We worked through 20 films with (11-20) faces in Quantum ESPRESSO 7.5, computing the band gap, ionisation energy and electron affinity of each with PBEsol, and the results went into the table below.

```
crystal	crystal structure	film	band gap (eV)	ionisation energy (eV)	electron affinity (eV)
La2ZnNiO6(11-20)	R-3	8.2 Å	0.5	6.05	5.60
CdO(11-20)	wurtzite	9.1 Å	0.6	5.92	5.36
AlGaIn2O6(11-20)	R-3	10.5 Å	1.5	6.64	5.18
HgSnN2(11-20)	R3m	7.1 Å	0.4	5.26	4.89
AlInO3(11-20)	R3c	10.3 Å	1.9	6.67	4.80
Hg5Se4S(11-20)	R3m	8.6 Å	0.6	5.34	4.78
MgHg2SeS2(11-20)	P3m1	6.3 Å	1.3	5.63	4.29
Al4InAs3P2(11-20)	R3m	8.0 Å	1.1	5.41	4.28
Al2Ga2SbAs3(11-20)	R3m	8.2 Å	0.8	5.01	4.18
Ga3SbAsP(11-20)	P3m1	8.1 Å	0.8	4.88	4.07
GaAuTeSe(11-20)	R3m	4.3 Å	1.6	5.45	3.83
GaIn2Sb3(11-20)	P3m1	4.5 Å	1.0	4.85	3.83
Al3GaSb4(11-20)	R3m	4.4 Å	1.3	5.08	3.80
ZnCdAsI(11-20)	R3m	6.6 Å	1.6	5.34	3.75
CdSe(11-20)	wurtzite	4.3 Å	2.1	5.88	3.74
CdPbS2(11-20)	R-3m	8.0 Å	1.3	4.89	3.60
Zn3SeS2(11-20)	R3m	7.7 Å	2.4	6.00	3.59
Si2GeSn(11-20)	R3m	6.1 Å, H-capped	1.3	4.73	3.39
SiGe3Sn2(11-20)	P3m1	4.2 Å, H-capped	1.7	4.92	3.23
GeSiC2(11-20)	R3m	4.7 Å, H-capped	2.7	4.98	2.28
```

Looking down the band gap column, GeSiC2(11-20) came out on top with 2.7 eV, while HgSnN2(11-20) was at the other end with 0.4 eV. We saw band gap run against electron affinity in the main, so that a larger electron affinity usually went with a smaller band gap. Take AlGaIn2O6(11-20) and Ga3SbAsP(11-20). AlGaIn2O6(11-20) had a larger electron affinity (5.18 eV vs. 4.07 eV) but a larger band gap (1.5 eV vs. 0.8 eV), which went against the trend. AlInO3(11-20) and GaIn2Sb3(11-20) broke the pattern too: AlInO3(11-20) had the larger electron affinity, 4.80 eV against 3.83 eV, yet its band gap was larger, 1.9 eV against 1.0 eV. When we split the table, the 3 crystals that contain germanium averaged a band gap of 1.9 eV and the rest one of 1.2 eV. With almost equal electron affinities (3.60 eV for CdPbS2(11-20), 3.59 eV for Zn3SeS2(11-20)), the two still differed clearly in band gap, 1.3 eV against 2.4 eV.